### Crystals that contain oxygen: minimum direct gap and formation energy

The table lists the minimum direct gap and formation energy of 7 crystals that contain oxygen, as calculated with revPBE+D3(BJ) in Quantum ESPRESSO.

| crystal | minimum direct gap (eV) | formation energy (eV/atom) |
|---|---|---|
| SiO2 (I4_1/amd) | 7.1 | −2.5742 |
| SiO2 (P3_121) | 6.4 | −2.7064 |
| MgO (rock salt) | 5.0 | −2.8292 |
| CaO (rock salt) | 4.1 | −3.0938 |
| LaAlO3 (cubic perovskite) | 3.7 | −3.3333 |
| SrO (rock salt) | 3.5 | −2.8421 |
| LiBiO2 (P4mm) | 1.6 | −1.4629 |

Among the listed crystals, the formation energy is highest for LiBiO2, at −1.4629 eV/atom, and lowest for LaAlO3, at −3.3333 eV/atom. When the formation energy and the minimum direct gap are compared across the table, no consistent relation is found.